The following table summarizes calculated change in volume per atom and distance to the site's neighbours for 7 point defects in crystals that contain tellurium. The calculations employed PBE+D3(BJ) as implemented in GPAW 26.7.0.

| crystal | crystal structure | defect | change in volume (%) | mean distance to neighbours (Å) |
|---|---|---|---|---|
| WMoTeSe3 | P3m1 | In-doped, cell of 24 atoms | 3.414 | 2.683 |
| Mo2TeSe2S | P3m1 | 8.33% V | −0.598 | 2.429 |
| Ga8Te4Se3S | P3m1 | 3.12% Zn | −0.610 | 2.561 |
| Y2Bi2Te3Se3 | Cm | Cl-doped, cell of 30 atoms | 0.495 | 3.196 |
| Ga3Te2Se | C2/m | Ge-doped, cell of 36 atoms | 0.673 | 2.618 |
| HfTeS | P3m1 | Sb-doped, cell of 27 atoms | −0.649 | 2.936 |
| ZrMoTeS3 | P3m1 | 16.7% I | 5.652 | 2.824 |

Of all entries, Cl-doped Y2Bi2Te3Se3 shows the largest distance to the site's neighbours, 3.196 Å, whereas the distance to the site's neighbours of Mo2TeSe2S with 8.33% V, 2.429 Å, is the smallest. The present results reveal no clear association between distance to the site's neighbours and change in volume per atom.